The table lists minimum direct gap and formation energy for 17 crystals of space group Cm. All values were calculated with r2SCAN+D3(BJ) in GPAW 26.7.0.

| crystal | minimum direct gap (eV) | formation energy (eV/atom) |
|---|---|---|
| BiSbSe3 | 0.40 | -0.351 |
| As2Te2S | 0.51 | -0.004 |
| Sb4Te4SeS | 0.56 | -0.162 |
| BiSb3Te2Se4 | 0.68 | -0.231 |
| In2TeSe | 0.69 | -0.548 |
| GaIn5Te3Se3 | 0.77 | -0.543 |
| Mo2TeSe2S | 0.77 | -0.696 |
| In4TeSe2S | 0.83 | -0.620 |
| ZrHfSe2S2 | 0.94 | -1.735 |
| GaIn3Se3S | 0.94 | -0.675 |
| Sn3Se5S | 1.00 | -0.467 |
| W4Te3Se5 | 1.19 | -0.418 |
| Hf2SeS3 | 1.21 | -1.816 |
| Ga6TeSe5 | 1.30 | -0.634 |
| W2TeSe2S | 1.37 | -0.568 |
| Mo3TeSe5 | 1.45 | -0.679 |
| W2MoSe2S4 | 1.51 | -0.913 |

Where the minimum direct gap is larger, the formation energy is mostly lower. One exception is W4Te3Se5. Its minimum direct gap is larger than that of Mo2TeSe2S, 1.19 eV against 0.77 eV. Yet its formation energy is higher, -0.418 eV/atom against -0.696 eV/atom. Compare W4Te3Se5 (minimum direct gap 1.19 eV, formation energy -0.418 eV/atom) with Hf2SeS3 (minimum direct gap 1.21 eV, formation energy -1.816 eV/atom). The minimum direct gap is nearly equal, the formation energy is not.